**Formation energy and mean nearest-neighbour distance of crystals of three elements**

Table 1 gives calculated values of formation energy and mean nearest-neighbour distance for 9 crystals of three elements. The calculations used PBEsol and were run in the unnamed code. The mean atomic mass requires no calculation beyond the formula of each crystal.

| crystal | formation energy (eV/atom) | mean nearest-neighbour distance (Å) | mean atomic mass (u) |
|---|---|---|---|
| Ni3PdGe4 (Cc) | -0.382 | 2.362 | 71.63 |
| LuPd2Sn (Heusler) | -0.897 | 2.866 | 126.63 |
| CdSn3Se4 (R-3m) | -0.450 | 2.919 | 98.05 |
| TaNb5N6 (P-62m) | -1.310 | 2.187 | 60.79 |
| MgAl2O4 (R3m) | -2.993 | 1.868 | 20.32 |
| GaIn5N6 (P3m1) | -0.055 | 2.099 | 60.66 |
| Si3GeC4 (Cm) | -0.105 | 1.893 | 25.62 |
| ScAl3C3 (P6_3/mmc) | -0.384 | 2.059 | 23.13 |
| LaWO4 (Cmmm) | -2.537 | 2.021 | 64.46 |

CdSn3Se4 shows the largest mean nearest-neighbour distance in the table, with 2.919 Å. MgAl2O4 lies at the other end, with 1.868 Å. In most cases, a larger mean nearest-neighbour distance goes with a higher mean atomic mass. GaIn5N6 runs against this tendency when compared with LaWO4. Its mean nearest-neighbour distance is larger, with 2.099 Å as opposed to 2.021 Å. Its mean atomic mass, however, is lower, with 60.66 u as opposed to 64.46 u.